We report the calculated ionisation energy, electron affinity, band gap and mean nearest-neighbour distance of 15 films with (010) faces that contain oxygen. All values come from PBEsol runs in Quantum ESPRESSO.

```
crystal         crystal structure                   film  ionisation energy (eV)  electron affinity (eV)  band gap (eV)  mean nearest-neighbour distance (Å)
La3YO6(010)                    Cm                  5.8 Å                     3.9                     1.3            2.6                                2.239
Mg2CdO3(010)                 Immm                  6.7 Å                     5.1                     3.2            1.9                                2.148
Ba2LaTaO6(010)               C2/m                 12.1 Å                     5.0                     2.5            2.5                                2.146
Ba2TaBiO6(010)               C2/m                  9.0 Å                     4.4                     3.6            0.9                                2.132
Mg4CdO5(010)                 Immm                  8.7 Å                     5.0                     2.8            2.2                                2.125
HfSnO4(010)                P2_1/c                  7.2 Å                     7.7                     5.4            2.3                                2.003
Au2O3(010)                   Fdd2                 12.8 Å                     6.5                     6.3            0.2                                1.975
ZrO2(010)                  P2_1/c                  5.2 Å                     3.8                     1.6            2.3                                1.973
ZnCdO2(010)                    Cm                  6.8 Å                     6.0                     5.1            0.9                                1.967
LaNbO4(010)                  C2/c                  5.7 Å                     6.8                     2.6            4.2                                1.927
TaAlO4(010)                  Pbcn                  5.6 Å                     7.6                     3.1            4.5                                1.803
SnSiO4(010)                     –  9 Å, O at the surface                     7.8                     5.8            2.0                                1.787
TaVO5(010)                 P2_1/m                  5.6 Å                     6.9                     4.8            2.1                                1.774
PbSO3(010)                 P2_1/m                  8.0 Å                     6.0                     3.5            2.5                                1.736
SiGeO4(010)                    Pc                 10.2 Å                     8.0                     4.4            3.6                                1.650
```

The mean nearest-neighbour distance spans from 1.650 Å for SiGeO4(010) to 2.239 Å for La3YO6(010). Crystals with a higher ionisation energy tend to have a smaller mean nearest-neighbour distance. HfSnO4(010) departs from this trend: its ionisation energy of 7.7 eV exceeds the 6.0 eV of PbSO3(010), yet its mean nearest-neighbour distance of 2.003 Å is larger than the 1.736 Å of PbSO3(010). A further exception is Mg2CdO3(010): its ionisation energy is higher than that of ZrO2(010) (5.1 eV against 3.8 eV), yet its mean nearest-neighbour distance is larger (2.148 Å against 1.973 Å).